## Crystals of the CsCl type, product of resistivity and mean free path, Drude plasma energy, longitudinal speed of sound and lattice parameter a from calculation

The table lists the calculated product of resistivity and mean free path, Drude plasma energy, longitudinal speed of sound and lattice parameter a of 11 crystals of the CsCl type, obtained with PBEsol in VASP.

```
crystal  resistivity × mean free path (×10⁻¹⁶ Ω m²)  Drude plasma energy (eV)  longitudinal speed of sound (km/s)  a (Å)
YHg                                            12.2                      4.48                               3.392   3.67
HfOs                                           22.3                      4.53                               4.754   3.22
SrLi                                           12.5                      4.62                               3.280   4.19
LuAu                                           11.5                      5.88                               3.312   3.47
FeRh                                            7.4                      5.91                               5.826   2.96
CaHg                                           10.6                      6.39                               3.085   3.72
MgRh                                            7.7                      6.99                               5.452   3.08
AlNi                                            7.2                      7.27                               6.776   2.86
ScPt                                            7.2                      7.30                               4.283   3.26
GaRu                                            5.7                      7.53                               5.870   2.99
TiNb                                            3.9                      7.88                               4.732   3.22
```

AlNi has the highest longitudinal speed of sound in the table, at 6.776 km/s, and CaHg the lowest, at 3.085 km/s. Lattice parameter a and longitudinal speed of sound tend to move in opposite directions, a larger lattice parameter a mostly going with a lower longitudinal speed of sound. Although the lattice parameter a of YHg is larger than that of LuAu (3.67 Å against 3.47 Å), its longitudinal speed of sound is higher (3.392 km/s against 3.312 km/s).